**Computed Debye temperature, formation energy, mean nearest-neighbour distance and shear modulus for a set of crystals that contain cadmium**

The following table summarises calculated Debye temperature, formation energy, mean nearest-neighbour distance and shear modulus for 7 crystals that contain cadmium, obtained with PET-MAD-S 1.6+D3(BJ) in UPET 0.3.1.

| crystal | elastic Debye temperature (K) | formation energy (eV/atom) | mean nearest-neighbour distance (Å) | shear modulus (GPa) |
|---|---|---|---|---|
| GaCd2CuS4 (I-42m) | 259.75 | -0.79 | 2.35 | 21.8 |
| GaCd2AgS4 (I-42m) | 223.06 | -0.78 | 2.37 | 17.1 |
| Zn2Cd2SeS3 (Pmm2) | 252.03 | -0.90 | 2.42 | 22.1 |
| ZnCd3TeS3 (R3m) | 214.93 | -0.78 | 2.46 | 18.1 |
| Mg7CdTe2Se2S4 (Pm) | 261.04 | -1.36 | 2.51 | 17.6 |
| ZnCd3Te2S2 (Cmm2) | 198.13 | -0.68 | 2.51 | 17.3 |
| Mg2CdHg3Te6 (C2) | 134.65 | -0.54 | 2.80 | 10.5 |

On the whole, the formation energy runs against the Debye temperature, with crystals of higher Debye temperature mostly showing a lower formation energy. A counterexample is provided by GaCd2CuS4, whose Debye temperature of 259.75 K is higher than the 252.03 K of Zn2Cd2SeS3, while its formation energy of -0.79 eV/atom is higher than that of Zn2Cd2SeS3, which is -0.90 eV/atom.